# Crystals of four elements: effective electron mass and band gap from calculation

The table lists the calculated effective electron mass and band gap of 17 crystals of four elements, obtained at the r2SCAN level with VASP. The atomic positions and cells came from an earlier relaxation with PBE. The average atomic mass came from the formula alone, not from the calculations. Not all of these crystals were necessarily makeable, and calculations like these could not tell. Some existed only on paper.

| crystal | structure | electron mass (mₑ) | band gap (eV) | mean atomic mass (u) |
|---|---|---|---|---|
| Sn2Pb3SeS4 | Cm | 0.13 | 0.30 | 106.6 |
| K4AgAuBi2 | C2/m | 0.24 | 1.16 | 109.9 |
| Cs2MnSnTe4 | Fddd | 0.31 | 0.97 | 118.7 |
| Ca4SeCI2 | C2/m | 0.52 | 1.14 | 63.1 |
| Mg2ZrGeO6 | R3 | 0.81 | 4.70 | 30.8 |
| NaLiSO4 | P6_3 | 0.61 | 5.46 | 18.0 |
| CaBe2AsP | C2/m | 0.44 | 0.90 | 32.8 |
| Ca4Zr4S7O5 | P1 | 2.09 | 2.39 | 41.5 |
| KScHf2O6 | Pmm2 | 2.50 | 3.33 | 53.7 |
| CaLi3MnN3 | R-3 | 1.66 | 1.45 | 19.7 |
| ZrHfPb2O6 | R3m | 0.37 | 3.50 | 78.0 |
| Sr2ZrHfO6 | I4/m | 0.67 | 4.34 | 54.1 |
| ScTaPb2O6 | Fm-3m | 0.29 | 3.03 | 73.6 |
| SrTi2PbO6 | Fm-3m | 0.66 | 2.25 | 48.7 |
| YAl2BiO6 | I-42m | 0.32 | 3.14 | 44.8 |
| RbPb2IO6 | Fm-3m | 0.42 | 2.29 | 72.3 |
| Zr2TiSiO8 | C2/m | 1.15 | 1.85 | 32.2 |

Where the mean atomic mass was higher, the effective electron mass was usually smaller. The tendency did not hold for KScHf2O6 and NaLiSO4. Although KScHf2O6 had the higher mean atomic mass, 53.7 u against 18.0 u, its effective electron mass was larger (2.50 mₑ against 0.61 mₑ). A similar departure appeared when Ca4SeCI2 was set beside YAl2BiO6. Although the mean atomic mass of Ca4SeCI2 was higher, at 63.1 u to 44.8 u, its effective electron mass was larger, at 0.52 mₑ against 0.32 mₑ. Although the mean atomic mass of KScHf2O6 (53.7 u) was close to that of Sr2ZrHfO6 (54.1 u), their effective electron masses differed markedly, at 2.50 mₑ and 0.67 mₑ.